**Crystals of space group C2 and their calculated maximum zone-centre phonon frequency without LO shift and mean nearest-neighbour distance**

Let's start with the table. It holds the maximum zone-centre phonon frequency without LO shift and mean nearest-neighbour distance of 11 crystals of space group C2, all computed with MACE-MPA-0 in MACE 0.3.16.

| crystal | max. phonon at Γ, no LO shift (cm⁻¹) | mean nearest-neighbour distance (Å) |
|---|---|---|
| Li4TaSbO6 | 656.59 | 2.066 |
| Li2TaNbO6 | 724.53 | 2.004 |
| LuYSi2O7 | 1038.99 | 1.751 |
| Sn3Se2O4 | 742.19 | 2.094 |
| Si3SeO8 | 1124.91 | 1.644 |
| Hg2Ge2Sb3P | 271.54 | 2.566 |
| LiNbP3HO10 | 1272.19 | 1.544 |
| In5Sn | 95.65 | 3.342 |
| GaIn10Sn | 108.41 | 3.268 |
| ZrRuSi2Ge2 | 301.27 | 2.639 |
| MgSi2GeO7 | 1055.24 | 1.696 |

Roughly speaking, the crystals with the larger mean nearest-neighbour distance are the ones with the lower maximum zone-centre phonon frequency without LO shift, though there are exceptions. One pair that breaks the pattern is Sn3Se2O4 and Li4TaSbO6. The mean nearest-neighbour distance of Sn3Se2O4 is 2.094 Å and that of Li4TaSbO6 is 2.066 Å, yet the maximum zone-centre phonon frequency without LO shift of Sn3Se2O4, 742.19 cm⁻¹, is higher than the 656.59 cm⁻¹ of Li4TaSbO6. The maximum zone-centre phonon frequency without LO shift spans from 95.65 cm⁻¹ for In5Sn up to 1272.19 cm⁻¹ for LiNbP3HO10. Group the crystals into those that contain oxygen, 7 of them, and the others. The mean maximum zone-centre phonon frequency without LO shift is 944.95 cm⁻¹ for the first group and 194.22 cm⁻¹ for the second. Calculations like these do not tell us whether all of these crystals can be made, and some exist only on paper.